Defect formation energy, maximum shift of a host atom and maximum atomic spin moment across point defects in crystals that contain nitrogen

I ran r2SCAN calculations in the unnamed plane-wave code for 7 point defects in crystals that contain nitrogen. The table gives their defect formation energy, maximum shift of a host atom and maximum atomic spin moment.

| crystal | crystal structure | defect | defect formation energy (eV) | max. shift of a host atom (Å) | max. spin moment of an atom (μB) |
|---|---|---|---|---|---|
| ZnN6 | C2 | N vacancy (site 6 of 8), cell of 41 atoms | 0.6 | 1.11 | 0.2 |
| NaNO3 | R-3c | N vacancy, cell of 29 atoms | 3.0 | 1.03 | 0.3 |
| NaScNCl | R3m | N vacancy, cell of 51 atoms | 4.7 | 0.12 | 0.1 |
| Mg3BN3 | P4/mmm | Mg vacancy (4-fold site), cell of 55 atoms | 4.8 | 0.13 | 0.3 |
| Si5GeN8 | R-3m | N interstitial, cell of 29 atoms | 5.8 | 0.50 | 0.3 |
| Al3BN4 | Cmc2_1 | B vacancy, cell of 31 atoms | 7.5 | 0.36 | 0.4 |
| Ge2SiN4 | Pm | Ge vacancy (site 1 of 4), cell of 41 atoms | 9.2 | 0.28 | 0.6 |

The Ge vacancy in Ge2SiN4 has the largest maximum atomic spin moment in the table, at 0.6 μB. The N vacancy in NaScNCl has the smallest, at 0.1 μB. Crystals with a larger maximum atomic spin moment mostly have a higher defect formation energy as well. It is a tendency, not a strict rule. The N vacancy in ZnN6 is one case that doesn't fit. Its maximum atomic spin moment of 0.2 μB is larger than the 0.1 μB of the N vacancy in NaScNCl. Its defect formation energy of 0.6 eV is lower than the 4.7 eV of the N vacancy in NaScNCl. The defects are neutral. Their energies are for atoms exchanged with the pure elements.